**The minimum direct gap, surface energy and mean nearest-neighbour distance of films with (010) faces**

This section collects the minimum direct gap, surface energy and mean nearest-neighbour distance of 9 films with (010) faces. Every value was obtained from PBEsol calculations carried out in the unnamed code.

```
crystal           crystal structure    film  minimum direct gap (eV)  surface energy (J/m²)  mean nearest-neighbour distance (Å)
Pb5Te2Se2S(010)                 R3m   6.6 Å                    0.655                   0.49                                 2.80
Bi2Sb2Te5S(010)                  Cm   8.5 Å                    0.893                   0.34                                 2.75
TlAgSe(010)                    Pnma   4.6 Å                    0.628                   0.29                                 2.68
ZnHg3Te2Se2(010)                 Cm   8.7 Å                    0.758                   0.18                                 2.56
Mg2CdSe3(010)                    Cc   6.3 Å                    2.270                   0.46                                 2.53
GaInAsP(010)                     Cm   8.1 Å                    1.301                   0.64                                 2.42
LaTaO4(010)                    P2/c  17.0 Å                    3.893                   0.65                                 1.99
TaNbO5(010)                  P2_1/m   7.7 Å                    2.913                   0.69                                 1.86
KClO3(010)                   P2_1/m  11.2 Å                    5.099                   0.18                                 1.74
```

At 5.099 eV, the minimum direct gap of KClO3(010) is largest among these crystals, and at 0.628 eV, that of TlAgSe(010) is smallest. In these crystals, a larger mean nearest-neighbour distance generally goes along with a smaller minimum direct gap. The trend does not hold for every pair. For Pb5Te2Se2S(010) the mean nearest-neighbour distance is 2.80 Å, larger than the 2.68 Å of TlAgSe(010), but the minimum direct gap of Pb5Te2Se2S(010) is 0.655 eV, which is larger than the 0.628 eV found for TlAgSe(010). Taking the 3 crystals that contain oxygen as one group, their mean minimum direct gap comes to 3.968 eV, against 1.084 eV for all other crystals in the table.